Table: density and volume per atom of crystals of space group Cmcm

Using VASP at the PBE level, we calculated the density and volume per atom of 8 crystals of space group Cmcm. The values are listed below. The mean atomic mass is not a result of the calculations. It follows directly from the chemical formula.

| crystal | density (g/cm³) | mean atomic mass (u) | volume per atom (Å³) |
|---|---|---|---|
| In2PtSe5 | 6.048 | 102.4 | 28.13 |
| P2Te | 5.096 | 63.2 | 20.59 |
| Cr | 7.311 | 52.0 | 11.81 |
| SrO | 4.469 | 51.8 | 19.25 |
| Na2GeO2 | 3.166 | 30.1 | 15.80 |
| NaCl | 2.093 | 29.2 | 23.18 |
| Al2H | 2.242 | 18.3 | 13.57 |
| NaH | 1.257 | 12.0 | 15.85 |

Crystals with a higher mean atomic mass tend to have a higher density as well, although the trend is not perfect. Compare In2PtSe5 with Cr: In2PtSe5 has the higher mean atomic mass (102.4 u against 52.0 u) but the lower density (6.048 g/cm³ against 7.311 g/cm³). Why is In2PtSe5 less dense than Cr despite its heavier atoms? Its atoms occupy more room, 28.13 Å³ per atom compared with 11.81 Å³, and density is the mean atomic mass divided by the volume per atom.